Crystals that contain copper: computed degree of spin polarisation near the Fermi level and maximum atomic spin moment

The table lists the degree of spin polarisation near the Fermi level and maximum atomic spin moment of 10 crystals that contain copper, which we calculate with LDA in Quantum ESPRESSO. The crystal structures stem from an earlier relaxation with PBEsol. We compute the mean atomic mass from the formula rather than from the simulations.

```
crystal             degree of spin polarisation (%)  mean atomic mass (u)  max. spin moment of an atom (μB)
CoCuW6 (Pm-3)                                 10.78                   153                             0.336
CdCuO2 (P3m1)                                 24.96                    52                             0.407
MgCuO2 (Pmn2_1)                               45.26                    30                             0.436
LaCoCuGe2 (I-4m2)                             30.74                    81                             0.669
Al2Co3Cu3 (Amm2)                              50.11                    53                             0.889
AlCoCuRu (P4mm)                               35.53                    63                             1.009
CoCuRu2 (Pmm2)                                23.13                    81                             1.294
CoCuAg (Imm2)                                 76.85                    77                             1.587
Co2NiCu (R3m)                                 59.98                    60                             1.644
Mn3Cu5Ag2 (P4/mmm)                            57.49                    70                             3.244
```

Mn3Cu5Ag2 has the largest maximum atomic spin moment in the table (3.244 μB), and CoCuW6 has the smallest maximum atomic spin moment (0.336 μB). Crystals with a higher degree of spin polarisation near the Fermi level mostly have a larger maximum atomic spin moment as well.

MgCuO2 departs from this tendency. Its degree of spin polarisation near the Fermi level is higher than that of CoCuRu2 (45.26 % against 23.13 %), but its maximum atomic spin moment is smaller (0.436 μB against 1.294 μB). A further exception appears for CoCuAg and Mn3Cu5Ag2. Although CoCuAg has the higher degree of spin polarisation near the Fermi level, with 76.85 % against 57.49 % for Mn3Cu5Ag2, the calculation gives CoCuAg a maximum atomic spin moment of 1.587 μB, which is smaller than the 3.244 μB of Mn3Cu5Ag2.